Below are 6 crystals that contain carbon with their density of states near the Fermi level and net spin moment per atom. All values were calculated with LAK in VASP. The crystal structures themselves come from an earlier relaxation with r2SCAN.

```
crystal,DOS within 0.2 eV of the Fermi level (states/eV per atom),net moment per atom (μB)
VSi4C5 (R3m),0.10,0.10
Mg2Co3Pt3C2 (P-4m2),0.28,0.54
TiTa2Cr2C5 (I4/mmm),0.35,0.50
Mn4AsC2Cl (P-6m2),0.47,1.44
Mg2Fe3Co3C2 (P-4m2),0.63,1.14
Fe4AsC2Cl (P-6m2),0.51,0.96
```

There is a general tendency for the net spin moment per atom to be larger where the density of states near the Fermi level is higher. There are exceptions, such as TiTa2Cr2C5 compared with Mg2Co3Pt3C2. The density of states near the Fermi level is higher for TiTa2Cr2C5, at 0.35 states/eV per atom rather than 0.28 states/eV per atom, and yet the net spin moment per atom is smaller, at 0.50 μB rather than 0.54 μB. Mn4AsC2Cl has the largest net spin moment per atom in the table, at 1.44 μB, and VSi4C5 the smallest, at 0.10 μB.